The table below lists the volume per atom and density of 6 crystals that contain germanium, calculated at the PBEsol level with VASP 6.6.1. Mean atomic masses are taken from the formulae rather than from the calculations.

```
crystal     structure  mean atomic mass (u)  volume per atom (Å³)  density (g/cm³)
Au2Ge2Te5       P-3m1                130.80                24.770              8.8
Ge3SnTe4          R3m                105.88                27.677              6.4
WSiGe            P4mm                 94.85                14.148             11.1
Ge4SnSe3S2       R-3m                 71.03                21.363              5.5
TaVSi3Ge         P4mm                 64.80                13.918              7.7
ZrGe2S2O4          P1                 40.51                17.256              3.9
```

For volume per atom, the extremes are Ge3SnTe4 at 27.677 Å³ and TaVSi3Ge at 13.918 Å³, the former being the largest and the latter the smallest in the table. A higher mean atomic mass tends to go with a larger volume per atom, although not in every case. Compare Au2Ge2Te5 with Ge3SnTe4: mean atomic mass 130.80 u against 105.88 u, volume per atom 24.770 Å³ against 27.677 Å³. Here the higher mean atomic mass comes with a smaller volume per atom, contrary to the tendency.